# Worked example: maximum atomic spin moment and maximum gap near the Fermi level of point defects in crystals that contain oxygen

In this example, 11 point defects in crystals that contain oxygen are compared. Their maximum atomic spin moment and maximum gap near the Fermi level were calculated with r2SCANh, using VASP 6.6.1. For the relaxation of the crystal structures, which was done before these calculations, PBEsol had been used.

| crystal | crystal structure | defect | max. spin moment of an atom (μB) | max. gap near the Fermi level (eV) |
|---|---|---|---|---|
| Li3CrO4 | Pmn2_1 | 6.25% F | 1.8 | 1.65 |
| ScGa2InO6 | P-3m1 | Cd-doped, cell of 30 atoms | 0.3 | 2.52 |
| ZrHfO4 | I4_1/a | Ta-doped, cell of 24 atoms | 0.7 | 4.11 |
| LiCoO2 | R-3m | Li vacancy, cell of 27 atoms | 0.1 | 2.50 |
| GeC3O8 | C2 | Ga-doped, cell of 24 atoms | 0.2 | 5.38 |
| Li8SnO6 | R-3 | 12.5% Pb | 0.3 | 1.14 |
| ScNbGe2O8 | I-4 | Nb-on-Ge antisite (site 1 of 2), cell of 24 atoms | 0.4 | 3.21 |
| SiO2 | P3_121 | Si vacancy, cell of 26 atoms | 0.8 | 3.22 |
| Sc3PO7 | R3m | 14.3% F | 0.2 | 4.48 |
| CoAgO2 | P6_3/mmc | Mg-doped, cell of 32 atoms | 0.2 | 1.48 |
| Si2SnO6 | C2 | P-doped, cell of 36 atoms | 0.4 | 2.75 |

A clear link between maximum atomic spin moment and maximum gap near the Fermi level is not apparent in this set of crystals. The largest maximum atomic spin moment in the table is found for Li3CrO4 with 6.25% F (1.8 μB), and the smallest maximum atomic spin moment for the Li vacancy in LiCoO2 (0.1 μB).